The band gaps in this table were calculated for 10 crystals of space group Pm with TPSS. The calculations were run in VASP. Before these calculations, the structures were relaxed with LDA. The column for mean atomic mass needs no calculation, since it follows from the chemical formula.

| crystal | mean atomic mass (u) | band gap (eV) |
|---|---|---|
| Zn2InAgSe4 | 83.7 | 0.0 |
| Nb2W3C2N3 | 80.3 | 0.0 |
| Ge3Sn3N8 | 49.0 | 1.0 |
| Mg3Cd4HgSe8 | 84.7 | 1.1 |
| Hf3Ge3N8 | 61.8 | 1.5 |
| YAlGa2N4 | 38.9 | 1.7 |
| Ta3VO10 | 53.8 | 1.8 |
| HfSi2N4 | 41.5 | 2.6 |
| Ta3NbO10 | 56.8 | 3.0 |
| Si3Ge3N8 | 29.6 | 3.5 |

In general, the mean atomic mass tends to be lower where the band gap is larger, though not in every case. Ta3NbO10 goes against this trend. Its band gap is larger than that of YAlGa2N4, 3.0 eV against 1.7 eV. Yet its mean atomic mass is higher, 56.8 u against 38.9 u.